### Crystals that contain zirconium: band gaps

This table covers 11 crystals that contain zirconium. It gives their band gaps, calculated with RPBE. The program was GPAW 26.7.0. The atomic positions and cells were relaxed with PBEsol before this step. The mean atomic mass is not a calculated result. It follows from the formula.

```
crystal           band gap (eV)  mean atomic mass (u)
ZrHf2TiO8 (Pmm2)            2.8                    52
CaZr2PbO6 (Amm2)            3.3                    53
Sr2ZrHfO6 (Amm2)            3.7                    54
ZrHf3O8 (P-42m)             4.5                    63
ZrHf3O8 (P-4m2)             4.4                    63
ZrTaSi4 (F222)              0.0                    64
ZrTiPb2O6 (Amm2)            2.3                    65
Zr2Ni (I4/mcm)              0.0                    80
ZrHfSi2 (P2_1/m)            0.0                    81
ZrSnSe4 (I-4)               0.8                    88
ZrTa3Si4 (Pmm2)             0.0                    93
```

Same mean atomic mass, nearly: 64 u for ZrTaSi4, 65 u for ZrTiPb2O6. The band gap, however, is 0.0 eV and 2.3 eV. The mean atomic mass and the band gap tend to move in opposite directions. A higher mean atomic mass usually comes with a smaller band gap. Compare ZrHf3O8 (P-42m) and ZrHf2TiO8. The mean atomic mass of ZrHf3O8 (P-42m) is higher: 63 u against 52 u. But its band gap is larger: 4.5 eV against 2.8 eV. ZrSnSe4 is also an exception. Its mean atomic mass is higher than that of ZrTaSi4, 88 u against 64 u. Yet its band gap is larger: 0.8 eV against 0.0 eV. The mean band gap is 3.5 eV for the 6 crystals that contain oxygen, and 0.2 eV for the rest.